Crystals that contain oxygen: longitudinal speed of sound and elastic constant C44

This table brings together 9 crystals that contain oxygen and reports their longitudinal speed of sound and elastic constant C44, which we compute with MACE-MPA-0 in MACE 0.3.16. We derive the mean atomic mass from the formula rather than from the calculations.

| crystal | structure | mean atomic mass (u) | longitudinal speed of sound (km/s) | C44 (GPa) |
|---|---|---|---|---|
| BaSrHfGeO6 | F-43m | 57 | 6.33 | 106.8 |
| ZnO | rock salt | 41 | 6.40 | 88.5 |
| TaCuO3 | R-3c | 58 | 5.94 | 81.0 |
| Sr2ZnTeO6 | Fm-3m | 46 | 5.86 | 72.9 |
| Zr2Hf3O10 | I4/mmm | 59 | 6.49 | 48.6 |
| BaSrPb2O6 | P4/mmm | 74 | 4.81 | 38.5 |
| HfTiCd2O6 | R3 | 55 | 4.89 | 32.9 |
| Rb2KTa2NbO9 | P3m1 | 54 | 4.72 | 31.0 |
| YCuTeO | P3m1 | 74 | 3.85 | 8.9 |

The elastic constant C44 ranges from 8.9 GPa for YCuTeO to 106.8 GPa for BaSrHfGeO6. Crystals with a higher elastic constant C44 tend to have a higher longitudinal speed of sound as well. Compare BaSrHfGeO6 with Zr2Hf3O10: the elastic constant C44 of BaSrHfGeO6, 106.8 GPa, exceeds that of Zr2Hf3O10, 48.6 GPa, yet the longitudinal speed of sound of BaSrHfGeO6, 6.33 km/s, is lower than the 6.49 km/s of Zr2Hf3O10.